Calculated band gap, ionisation energy and electron affinity for films with (001) faces

Below are the band gap, ionisation energy and electron affinity of 9 films with (001) faces. They were calculated with SIESTA, using PBE. All structures used here had been relaxed beforehand with PBEsol.

| crystal | crystal structure | film | band gap (eV) | ionisation energy (eV) | electron affinity (eV) |
|---|---|---|---|---|---|
| Ca3AsN(001) | Pnma | 6.7 Å | 1.0 | 1.40 | 0.4 |
| SrCaSi(001) | Pnma | 13.5 Å | 0.6 | 1.59 | 1.0 |
| KAgSiO3(001) | C2/c | 5.0 Å | 2.7 | 4.25 | 1.5 |
| ZrS2(001) | P2_1/c | 12.4 Å | 1.0 | 5.31 | 4.3 |
| TiO2(001) | I4_1/amd | 4.8 Å | 1.8 | 5.90 | 4.1 |
| KNa2SbS4(001) | I-42m | 7.8 Å | 2.4 | 5.98 | 3.5 |
| SiO2(001) | rutile | 8.1 Å | 2.4 | 6.71 | 4.4 |
| GeO2(001) | rutile | 7.2 Å | 0.5 | 6.84 | 6.4 |
| ZnSnO3(001) | C2/m | 15.1 Å | 1.8 | 7.53 | 5.8 |

The calculated band gap was largest for KAgSiO3(001) (2.7 eV) and smallest for GeO2(001) (0.5 eV). In these results, electron affinity and band gap did not appear to be related in any clear way.